In the following table, 13 crystals of space group Pmn2_1 are compared by their Poisson's ratio, Debye temperature and Young's modulus, as calculated with PET-OMAD-S in UPET.

| crystal | Poisson's ratio | elastic Debye temperature (K) | Young's modulus (GPa) |
|---|---|---|---|
| In2PBr | 0.29 | 179 | 36 |
| InPt2As | 0.39 | 209 | 99 |
| GaInS2 | 0.22 | 256 | 55 |
| Ge7Sn | 0.26 | 286 | 85 |
| GeSn2C | 0.29 | 300 | 101 |
| Zn2GaAgS4 | 0.33 | 303 | 73 |
| AlGa2SbAs2 | 0.25 | 303 | 88 |
| LuHO2 | 0.26 | 409 | 150 |
| NbWC | 0.29 | 456 | 331 |
| InHO2 | 0.28 | 509 | 172 |
| MgCdGe2O6 | 0.28 | 625 | 266 |
| GaHO2 | 0.23 | 717 | 250 |
| AlHO2 | 0.16 | 1120 | 353 |

A higher Young's modulus tends to go with a higher Debye temperature, although the relation is not strict. Compared with Zn2GaAgS4, InPt2As has a higher Young's modulus (99 GPa versus 73 GPa) but a lower Debye temperature (209 K versus 303 K), contrary to the general pattern. Along AlHO2 353 GPa, GaHO2 250 GPa, InHO2 172 GPa, where a single element is exchanged for the one below it in the periodic table, every step brings a decrease in Young's modulus. Of the crystals listed, AlHO2 has the highest Young's modulus, at 353 GPa, and In2PBr has the lowest, at 36 GPa. Averaged over the 5 crystals that contain oxygen, the Young's modulus is 238 GPa. The remaining crystals give a mean of 108 GPa.